### Calculated mean nearest-neighbour distance and density of crystals of four elements

The table lists the mean nearest-neighbour distance and density of 11 crystals of four elements, calculated with PET-OMat-S in UPET 0.3.1. The mean atomic mass is given for reference. It comes from the formula, not from the calculations.

<table>
<tr><th>crystal</th><th>structure</th><th>mean atomic mass (u)</th><th>mean nearest-neighbour distance (Å)</th><th>density (g/cm³)</th></tr>
<tr><td>GaSiCN</td><td>P3m1</td><td>31</td><td>1.8666</td><td>4.67</td></tr>
<tr><td>YScAl2O6</td><td>P-3m1</td><td>28</td><td>1.9374</td><td>4.17</td></tr>
<tr><td>LiTa2AgO6</td><td>R32</td><td>57</td><td>2.0484</td><td>8.08</td></tr>
<tr><td>NbAlPb2O6</td><td>P4/mmm</td><td>63</td><td>2.1080</td><td>8.26</td></tr>
<tr><td>TiNb3Mo2C3</td><td>P3m1</td><td>62</td><td>2.1560</td><td>7.58</td></tr>
<tr><td>KScHf2O6</td><td>P4/mmm</td><td>54</td><td>2.1823</td><td>6.63</td></tr>
<tr><td>ZrHfCo6B</td><td>P4mm</td><td>70</td><td>2.2280</td><td>9.72</td></tr>
<tr><td>Si2Ge3Pb2C</td><td>Fmm2</td><td>88</td><td>2.2338</td><td>6.18</td></tr>
<tr><td>Al2Ni2CuPt</td><td>P-4m2</td><td>72</td><td>2.4383</td><td>7.67</td></tr>
<tr><td>Cs2InCuCl6</td><td>Fm-3m</td><td>66</td><td>2.7929</td><td>3.93</td></tr>
<tr><td>Hg3Pb3Se4S2</td><td>P4mm</td><td>134</td><td>2.8232</td><td>8.36</td></tr>
</table>

The mean atomic mass and the mean nearest-neighbour distance tend to rise together. Where the mean atomic mass is higher, the mean nearest-neighbour distance is mostly larger. One exception is NbAlPb2O6 against KScHf2O6: NbAlPb2O6 has the higher mean atomic mass (63 u against 54 u), yet its mean nearest-neighbour distance is smaller (2.1080 Å against 2.1823 Å).